Computed values of minimum direct gaps in crystals of space group Pm that contain nitrogen

Quantum ESPRESSO was used with LDA to calculate minimum direct gaps. The calculations cover 10 crystals of space group Pm that contain nitrogen. The table below gives the results. Structure relaxation was done in a separate step with r2SCAN. The chemical formula alone gives the mean atomic mass. It is listed for reference, not as a calculated result.

| crystal | minimum direct gap (eV) | mean atomic mass (u) |
|---|---|---|
| AlIn3N4 | 0.350 | 53.4 |
| AlGaIn2N4 | 0.655 | 47.8 |
| ZnAl2SnN4 | 0.861 | 36.8 |
| Ge2SnN4 | 1.130 | 45.7 |
| Si3Sn3N8 | 1.531 | 39.5 |
| HfGe2N4 | 1.696 | 54.3 |
| HfZnAl2N4 | 2.499 | 44.2 |
| AlGa2BN4 | 2.968 | 29.2 |
| Si3Ge3N8 | 3.396 | 29.6 |
| Si5GeN8 | 4.154 | 23.2 |

The mean atomic mass and the minimum direct gap mostly move in opposite directions. Where the mean atomic mass is higher, the minimum direct gap is usually smaller. HfGe2N4 and ZnAl2SnN4 are an example of an exception. Although the mean atomic mass of HfGe2N4 is higher, at 54.3 u against 36.8 u, its minimum direct gap is larger, at 1.696 eV against 0.861 eV. Consider the 3 crystals that contain silicon. Their minimum direct gap averages 3.027 eV. The remaining crystals average 1.451 eV.